## Point defects in crystals that contain nitrogen: substitution energy, distance to the site's neighbours and change in volume per atom

The table lists the substitution energy, distance to the site's neighbours and change in volume per atom of 17 point defects in crystals that contain nitrogen, calculated with PBEsol in Quantum ESPRESSO 7.5.

| crystal | crystal structure | defect | substitution energy (eV) | mean distance to neighbours (Å) | change in volume (%) |
|---|---|---|---|---|---|
| YSc2N3 | Pmmm | Mg-doped, cell of 24 atoms | 2.9 | 2.30 | -2.39 |
| In5BP2N4 | P3m1 | Ge-doped, cell of 36 atoms | 0.5 | 1.93 | -1.09 |
| NbN | WC type | V-doped, cell of 36 atoms | 0.3 | 2.17 | -1.07 |
| HfNbN2 | P-6m2 | O-doped, cell of 36 atoms | -1.0 | 2.26 | 0.16 |
| YScAl2N4 | P2/m | Sn-doped, cell of 32 atoms | 5.2 | 2.24 | 0.20 |
| GaN | wurtzite | Zn-doped, cell of 36 atoms | 2.5 | 2.00 | 0.24 |
| InN | rock salt | Hf-doped, cell of 32 atoms | -3.8 | 2.24 | 0.83 |
| GaAlN2 | P3m1 | Sc-doped, cell of 32 atoms | -0.1 | 2.04 | 2.02 |
| GaInN2 | P3m1 | S-doped, +1% biaxial strain in the (0001) plane, cell of 36 atoms | 1.0 | 2.38 | 2.19 |
| HfN | rock salt | P-doped, cell of 32 atoms | 3.7 | 2.40 | 3.34 |
| Nb2CN | Amm2 | P-doped, cell of 24 atoms | 1.5 | 2.41 | 4.24 |
| HfTi3N4 | R-3m | Pb-doped, cell of 32 atoms | 9.0 | 2.33 | 4.64 |
| Si3N4 | P31c | Sb-doped, cell of 28 atoms | 6.7 | 2.03 | 4.78 |
| TiTaCN | R3m | Se-doped, cell of 28 atoms | 3.2 | 2.46 | 4.83 |
| Ge3Sn3N8 | P-6 | S-doped, cell of 28 atoms | 0.9 | 2.46 | 5.16 |
| TaNb2N3 | P-6m2 | Se-doped, cell of 24 atoms | 4.7 | 2.38 | 5.18 |
| In3P2N | Pm | Ge-doped, cell of 24 atoms | 0.7 | 2.58 | 5.48 |

In this set, the distance to the site's neighbours is largest for Ge-doped In3P2N (2.58 Å) and smallest for Ge-doped In5BP2N4 (1.93 Å). Crystals with a larger distance to the site's neighbours tend to have a larger change in volume per atom as well. Despite a distance to the site's neighbours of 2.30 Å, larger than the 2.03 Å of Sb-doped Si3N4, Mg-doped YSc2N3 has a change in volume per atom of -2.39 %, which is smaller than the 4.78 % of Sb-doped Si3N4. For the defect energies, atoms are exchanged with the pure elements, and every defect is neutral.